Mean nearest-neighbour distance, electron affinity, minimum direct gap and ionisation energy of films with (010) faces

The table covers 6 films with (010) faces. Each row gives mean nearest-neighbour distance, electron affinity, minimum direct gap and ionisation energy as calculated with PBE, using GPAW.

\begin{tabular}{lrrrrrr}
\hline
crystal & crystal structure & film & mean nearest-neighbour distance (Å) & electron affinity (eV) & minimum direct gap (eV) & ionisation energy (eV) \\
\hline
Ta2O5(010) & Cmmm & 6.6 Å & 1.9406 & 3.699 & 2.927 & 5.6 \\
LiInSe2(010) & Pna2\_1 & 4.3 Å & 2.5035 & 3.949 & 2.240 & 6.1 \\
InTlI2(010) & – & 12 Å, Tl at the surface & 3.3746 & 2.619 & 1.630 & 4.0 \\
KInI2(010) & – & 12 Å, K at the surface & 3.3506 & 2.351 & 1.447 & 3.7 \\
ZnHg2Te3(010) & Imm2 & 13.7 Å & 2.7279 & 4.407 & 0.594 & 5.0 \\
InI(010) & – & 12 Å, In at the surface & 3.3207 & 3.000 & 1.621 & 4.4 \\
\hline
\end{tabular}

Crystals with a higher ionisation energy mostly have a smaller mean nearest-neighbour distance, though not without exception. Against this tendency, LiInSe2(010) has a higher ionisation energy than Ta2O5(010) (6.1 eV against 5.6 eV) and yet a larger mean nearest-neighbour distance (2.5035 Å against 1.9406 Å). Of all the crystals here, InTlI2(010) comes out with the largest mean nearest-neighbour distance (3.3746 Å), while Ta2O5(010) has the smallest (1.9406 Å).